Calculated mean nearest-neighbour distance, density and band gap of crystals that contain sodium

This table collects r2SCAN results for the mean nearest-neighbour distance, density and band gap of 15 crystals that contain sodium. I performed the calculations with the unnamed plane-wave code. Unlike the other columns, the mean atomic mass requires no calculation and is derived from the formula alone.

\begin{tabular}{lrrrr}
\hline
crystal & mean atomic mass (u) & mean nearest-neighbour distance (Å) & density (g/cm³) & band gap (eV) \\
\hline
NaLiH4N2 (Fdd2) & 7.7 & 1.327 & 1.4 & 2.7 \\
NaLiS2 (P3m1) & 23.5 & 2.452 & 2.0 & 1.5 \\
Na4Mg4SbP3 (Cm) & 33.7 & 2.682 & 2.1 & 0.7 \\
NaLiO2 (P3m1) & 15.5 & 1.889 & 2.5 & 2.6 \\
Na2Ga3 (I4/mmm) & 51.0 & 2.739 & 3.7 & 0.2 \\
Na2CdSi (F-43m) & 46.6 & 2.979 & 3.8 & 0.0 \\
Na2PdF4 (P2\_1/c) & 32.6 & 2.059 & 4.0 & 1.6 \\
NaInO (P-42m) & 51.3 & 2.179 & 4.0 & 0.0 \\
NaZnAs (P4/nmm) & 54.4 & 2.732 & 4.5 & 0.9 \\
NaSrIn2 (Heusler) & 85.1 & 3.381 & 4.7 & 0.0 \\
NaLaZr2O6 (Cmmm) & 44.0 & 2.182 & 5.4 & 3.2 \\
NaSc2AgTe3Se (P4/mmm) & 85.3 & 2.931 & 5.6 & 0.0 \\
NaSrInHg (P4/nmm) & 106.5 & 3.338 & 6.1 & 0.0 \\
Na4ZnHg3As4 (I-42m) & 88.2 & 2.809 & 6.4 & 0.0 \\
NaAuSe (P6\_3/mmc) & 99.6 & 2.788 & 7.2 & 0.0 \\
\hline
\end{tabular}

I find a mean band gap of 2.3 eV for the 3 crystals that contain lithium, and of 0.6 eV for all others. As a rule, though not without exceptions, the crystals with a higher mean atomic mass are those whose band gap is smaller. An exception: NaZnAs has a higher mean atomic mass than Na2CdSi (54.4 u against 46.6 u), yet its band gap of 0.9 eV is larger than the 0.0 eV of Na2CdSi.